**Crystals of space group Amm2 compared by effective electron mass and band gap**

The following table gives calculated effective electron mass and band gap for 14 crystals of space group Amm2. The calculations used PBEsol and were carried out in SIESTA. Keep in mind that the geometries come from an earlier relaxation with r2SCAN. The mean atomic mass in the table is not a calculated result. It follows directly from the formula. Whether all of these crystals can be made is not something these calculations show, and a few exist only on paper.

```
crystal	electron mass (mₑ)	mean atomic mass (u)	band gap (eV)
CrMoO6	0.902	30	1.57
HfTiAl4O10	3.876	31	3.17
Ca2TaBiO6	1.299	57	3.29
NaTaO3	0.403	50	2.20
K3TaNb2O9	0.463	42	1.89
Ca8BiAs3O2	0.243	56	1.19
NaNbO3	0.478	33	1.99
Ca8Bi3AsO2	0.212	75	1.00
BaSn2PbO6	0.286	68	0.86
Sr2HfTiO6	1.736	50	2.49
Ba2HfTiO6	2.245	60	2.68
In12FeOs3	0.865	125	0.34
Sr2TaBiO6	1.488	66	3.47
Ba3HfTi2O9	0.796	55	2.50
```

The effective electron mass spans a range from 0.212 mₑ for Ca8Bi3AsO2 up to 3.876 mₑ for HfTiAl4O10. In most rows, a larger effective electron mass is paired with a larger band gap. Treat this as a tendency, not a rule. In12FeOs3 and NaTaO3 go against this tendency. The effective electron mass of In12FeOs3 (0.865 mₑ) is larger than that of NaTaO3 (0.403 mₑ), yet its band gap (0.34 eV) is smaller than the band gap of NaTaO3 (2.20 eV). For the 4 crystals that contain hafnium, the mean effective electron mass comes to 2.163 mₑ. For all others it comes to 0.664 mₑ.